# Change in volume per atom and distance to the site's neighbours of point defects in crystals that contain carbon

This page collects calculated change in volume per atom and distance to the site's neighbours for 11 point defects in crystals that contain carbon. The calculations used PET-OMat-S in UPET.

| crystal | crystal structure | defect | change in volume (%) | mean distance to neighbours (Å) |
|---|---|---|---|---|
| Nb4InC3 | P6_3/mmc | 16.7% Zn | -0.628 | 3.103 |
| NbVCN | P3m1 | 11.1% Pb | 2.478 | 2.408 |
| Hf4C3N | R-3m | 6.25% Zr, −0.5% biaxial strain in the (0001) plane | 0.164 | 2.336 |
| Si3C | P-4m2 | P-doped, +1.2% biaxial strain in the (001) plane, cell of 32 atoms | -0.881 | 2.266 |
| Nb2W2CN3 | Pm | Mn-doped, cell of 24 atoms | -0.926 | 2.253 |
| Si4GeC3 | P-43m | H-doped, cell of 32 atoms | -0.102 | 2.215 |
| SiC | zinc blende | Te-doped, cell of 32 atoms | 2.335 | 2.096 |
| SnC | I-4m2 | Ga-doped, −1.5% biaxial strain in the (001) plane, cell of 32 atoms | -0.618 | 2.077 |
| Si4Ge3C | P-43m | N-doped, cell of 32 atoms | -4.930 | 1.993 |
| Si4SnC5 | I-4 | B-doped, cell of 40 atoms | 1.323 | 1.972 |
| Si3GeC4 | P3m1 | B-doped, cell of 32 atoms | 1.603 | 1.952 |

Of all entries, Nb4InC3 with 16.7% Zn has the largest distance to the site's neighbours, 3.103 Å. B-doped Si3GeC4 has the smallest one, 1.952 Å. In these crystals, change in volume per atom and distance to the site's neighbours do not appear to be related in any clear way.